The following table contains calculated values of Poisson's ratio, transverse speed of sound, elastic constant C44 and density of states near the Fermi level for 8 crystals that contain copper. The calculations were carried out in VASP 6.6.1 with PBE.

| crystal | structure | Poisson's ratio | transverse speed of sound (km/s) | C44 (GPa) | DOS within 0.2 eV of the Fermi level (states/eV per atom) |
|---|---|---|---|---|---|
| MgCuSb | half-Heusler | 0.27 | 2.52 | 43.89 | 0.16 |
| Al5Ni3Cu2 | P4/mmm | 0.30 | 3.41 | 111.17 | 0.27 |
| CoCu | P4/nmm | 0.31 | 2.79 | 102.57 | 0.84 |
| Zr2CuOs | P4/mmm | 0.33 | 2.38 | 60.93 | 0.81 |
| ZrAlCu2 | Heusler | 0.34 | 2.64 | 62.76 | 0.33 |
| InCuAgPd | P3m1 | 0.37 | 1.72 | 41.94 | 0.34 |
| HfCu | CsCl type | 0.41 | 1.46 | 42.56 | 1.51 |
| CuPtSb | half-Heusler | 0.48 | 0.71 | 9.90 | 0.49 |

For Al5Ni3Cu2, the elastic constant C44 is highest in the table, at 111.17 GPa. For CuPtSb, it is lowest, at 9.90 GPa. In general, the elastic constant C44 tends to be higher where the transverse speed of sound is higher. This is a tendency, not a strict rule. An exception to this tendency is formed by MgCuSb and Zr2CuOs. The transverse speed of sound of MgCuSb is higher (2.52 km/s against 2.38 km/s), yet its elastic constant C44 (43.89 GPa) is lower than that of Zr2CuOs (60.93 GPa).